Using GPAW 26.7.0 at the r2SCAN+D3(BJ) level, we obtained the interlayer binding energy and electron affinity of 6 sheets that contain selenium, as listed below.

```
crystal	form	binding energy of the two layers (J/m²)	electron affinity (eV)
GaSe	turned 180°, Se over Se	0.162	3.604
Al2SeS	parallel, Se over a hollow	0.237	3.962
Sb2TeSe2	parallel, Se over Se	0.187	4.572
Bi2TeSe2	parallel, Se over Se	0.172	4.675
SnSe2	turned 180°, Se over Se	0.167	5.307
GeSe2	turned 180°, Se over Se	0.187	5.802
```

The electron affinity ranges from 3.604 eV for GaSe to 5.802 eV for GeSe2. The electron affinity and the interlayer binding energy do not appear to be related in any systematic way here.